This table covers 13 point defects in crystals that contain calcium. The change in volume per atom and distance to the site's neighbours shown for each were calculated with PBE, with CP2K 2026.2 as the code.

| crystal | crystal structure | defect | change in volume (%) | mean distance to neighbours (Å) |
|---|---|---|---|---|
| SrCaTi2O6 | I-42m | 16.7% Cl | 18.620 | 2.5726 |
| CaCuP | P6_3/mmc | 12.5% Cd | 3.200 | 2.4943 |
| CaF2 | I4/mmm | Lu-doped, +1% biaxial strain in the (001) plane, cell of 24 atoms | 0.985 | 2.2894 |
| Sr2CaO3 | P-3m1 | 8.33% N, −2.4% biaxial strain in the (0001) plane | 0.747 | 2.5407 |
| Ca2AsCl | P3m1 | Cu-doped, +1.5% biaxial strain in the (0001) plane, cell of 36 atoms | 0.651 | 2.7789 |
| Ca4P2O | Fmmm | N-doped, +1.5% biaxial strain in the (110) plane, cell of 35 atoms | 0.585 | 2.2623 |
| CaSnO3 | cubic perovskite | Sr-doped, cell of 40 atoms | 0.455 | 2.9151 |
| SrCaH4 | P4/mmm | 6.25% O | -0.008 | 2.6944 |
| CaCdPCl | Pmm2 | 25% S | -0.707 | 2.6337 |
| CaZnCd | Ima2 | 12.5% Au | -1.174 | 3.0902 |
| Ca2LiMg | Heusler | Cu-doped, cell of 32 atoms | -1.884 | 3.2892 |
| CaTl | CsCl type | 12.5% Hf | -3.549 | 3.2110 |
| SrCaSn | Pnma | 25% Y | -4.255 | 3.6757 |

As a rule of thumb for this table, the larger the change in volume per atom, the smaller the distance to the site's neighbours, although the trend is not strict. For SrCaTi2O6 with 16.7% Cl against N-doped Ca4P2O it works the other way: the larger change in volume per atom belongs to SrCaTi2O6 with 16.7% Cl (18.620 % against 0.585 %), but the distance to the site's neighbours of SrCaTi2O6 with 16.7% Cl is larger (2.5726 Å against 2.2623 Å). Cu-doped Ca2AsCl is another exception: its change in volume per atom is larger than that of CaCdPCl with 25% S (0.651 % against -0.707 %), yet its distance to the site's neighbours is larger (2.7789 Å against 2.6337 Å).